Band gap and lattice parameter c computed for crystals of space group R-3c

We calculated the band gap and lattice parameter c of 6 crystals of space group R-3c with rSCAN, using VASP. The results are listed below.

```
crystal  band gap (eV)  c (Å)
CdSiO3            3.28  12.41
CdGeO3            1.75  12.92
Al2O3             7.20  12.96
Zr3O              0.00  15.56
Zr3N              0.00  15.71
Zr3C              0.00  15.99
```

Compared pair by pair, the crystal whose band gap is larger usually has the smaller lattice parameter c. Al2O3 and CdSiO3 run counter to this tendency. The band gap of Al2O3 (7.20 eV) exceeds that of CdSiO3 (3.28 eV), whereas the lattice parameter c of Al2O3 (12.96 Å) is larger than that of CdSiO3 (12.41 Å). Averaged over the 3 crystals that contain zirconium, the band gap is 0.00 eV. For the rest it is 4.08 eV.